This table contains calculated densities of states near the Fermi level for 10 crystals of four elements. Method: vdW-DF-cx. Code: SIESTA 5.4.2. Crystal structures were relaxed beforehand with PBE+D3(BJ). Mean atomic masses are derived from the formulas, not from the calculations.

\begin{tabular}{lrr}
\hline
crystal & DOS within 0.2 eV of the Fermi level (states/eV per atom) & mean atomic mass (u) \\
\hline
NaGaSeS (P3m1) & 0.578 & 50.9 \\
TaFeP2I2 (P-6m2) & 0.620 & 92.1 \\
LiGaSeS (P3m1) & 0.244 & 46.9 \\
Ga2CdPbO6 (P-3m1) & 0.280 & 55.5 \\
NbWTe2Se2 (P3m1) & 0.579 & 115.0 \\
TiAl2PbO6 (P-3m1) & 0.359 & 40.5 \\
Ga2B2PN3 (Pmm2) & 0.184 & 29.3 \\
InCuCl2F2 (P4mm) & 0.211 & 47.9 \\
Al2SnPbO6 (P-3m1) & 0.114 & 47.6 \\
Al2GaInSe6 (P-3m1) & 0.367 & 71.2 \\
\hline
\end{tabular}

The table shows a broad positive relation between mean atomic mass and density of states near the Fermi level: a higher mean atomic mass usually accompanies a higher density of states near the Fermi level. Counter to this, InCuCl2F2 combines a higher mean atomic mass than TiAl2PbO6 (47.9 u against 40.5 u) with a lower density of states near the Fermi level (0.211 states/eV per atom against 0.359 states/eV per atom). No crystal in the table exceeds TaFeP2I2 in density of states near the Fermi level (0.620 states/eV per atom), and none falls below Al2SnPbO6 (0.114 states/eV per atom).